The table lists surface energy and density of states near the Fermi level for 10 films that contain tantalum, calculated with PBE in GPAW.

```
crystal	crystal structure	film	surface energy (J/m²)	DOS within 0.2 eV of the Fermi level (states/eV per atom)
TiTa3(010)	Cmmm	7.0 Å	2.22	1.6
TaCu(11-20)	WC type	5.6 Å	1.93	1.1
Ta2RuRe(110)	Heusler	9.0 Å	2.55	0.7
TaGa3(100)	I4/mmm	5.8 Å	1.49	0.7
TaGe2(0001)	P6_222	13.6 Å	1.70	0.6
ZrTa2C3(10-10)	P-3m1	5.6 Å	3.62	0.6
TiTa2C3(001)	Immm	18.8 Å	3.66	0.3
Ta2NbC3(10-10)	P-3m1	13.7 Å	3.26	0.3
TiTaC2(110)	P4/mmm	6.6 Å	1.52	0.3
HfTaNbC3(110)	I4mm	9.1 Å	1.43	0.2
```

Within this set, surface energy does not follow density of states near the Fermi level in any clear way. The density of states near the Fermi level ranges from 0.2 states/eV per atom for HfTaNbC3(110) to 1.6 states/eV per atom for TiTa3(010).